We used the unnamed code with PBE to calculate the mean nearest-neighbour distance, density of states near the Fermi level, degree of spin polarisation near the Fermi level and density of 14 crystals that contain vanadium, and the table summarizes what came out.

```
crystal            structure  mean nearest-neighbour distance (Å)  DOS within 0.2 eV of the Fermi level (states/eV per atom)  degree of spin polarisation (%)  density (g/cm³)
VMnB2O6                  R-3                               1.5204                                                      0.426                              100            3.985
VBiO3                    R3m                               2.0135                                                      0.583                               98            7.893
V2In2S3O3                 C2                               2.1471                                                      0.408                               86            4.633
SrVCdO4                 I4mm                               2.0543                                                      0.345                               80            5.871
VPt3              Cu3Au type                               2.7711                                                      1.123                               74           17.552
VRuN2                 P4/mmm                               2.1069                                                      0.885                               47            7.915
TaVSe5                    Pm                               2.4627                                                      0.699                               39            5.536
VBiSe2O2                Cmmm                               2.2139                                                      0.547                               30            6.560
VSi3C4                  P3m1                               1.9012                                                      0.255                               21            3.526
VWN2                  P4/mmm                               2.1161                                                      0.732                               18           11.324
Nb4VN5                I4/mmm                               2.1466                                                      0.547                               17            7.800
SrVO3       cubic perovskite                               2.0894                                                      0.338                               16            5.390
VMnP2                  P-3m1                               2.3416                                                      0.725                                5            5.352
Hf2Ti2VSi3                Pm                               2.5484                                                      0.677                                2            7.375
```

Of all the crystals listed, VPt3 has the highest density (17.552 g/cm³) and VSi3C4 the lowest (3.526 g/cm³). As a rule, though not in every case, the crystals with a higher density are also those with a higher density of states near the Fermi level. Nb4VN5 and VMnP2 go against this tendency: with a density of 7.800 g/cm³, Nb4VN5 exceeds VMnP2 (5.352 g/cm³) in this respect, yet its density of states near the Fermi level, 0.547 states/eV per atom, is lower than that of VMnP2, 0.725 states/eV per atom. A similar density, 5.390 g/cm³ for SrVO3 and 5.352 g/cm³ for VMnP2, does not mean a similar density of states near the Fermi level here: the values are 0.338 states/eV per atom and 0.725 states/eV per atom.